Calculation results for crystals with the fcc structure, density and lattice parameter a

The table covers 9 crystals with the fcc structure. Its columns give the density and lattice parameter a. Every value comes from a calculation with r2SCAN+D4 in VASP 6.6.1.

| crystal | density (g/cm³) | a (Å) |
|---|---|---|
| Al | 2.86 | 3.9734 |
| Ni | 9.35 | 3.4675 |
| Tc | 11.28 | 3.8508 |
| Be | 1.91 | 3.1543 |
| Ti | 4.59 | 4.1082 |
| Cs | 1.81 | 7.8685 |
| Ir | 22.43 | 3.8467 |
| Cu | 9.31 | 3.5652 |
| W | 18.90 | 4.0124 |

The lattice parameter a is largest for Cs and smallest for Be. The values are 7.8685 Å and 3.1543 Å. The lattice parameter a and the density are not clearly related here. The lattice parameter a is almost equal for Tc (3.8508 Å) and Ir (3.8467 Å). The density is not: 11.28 g/cm³ for Tc, 22.43 g/cm³ for Ir.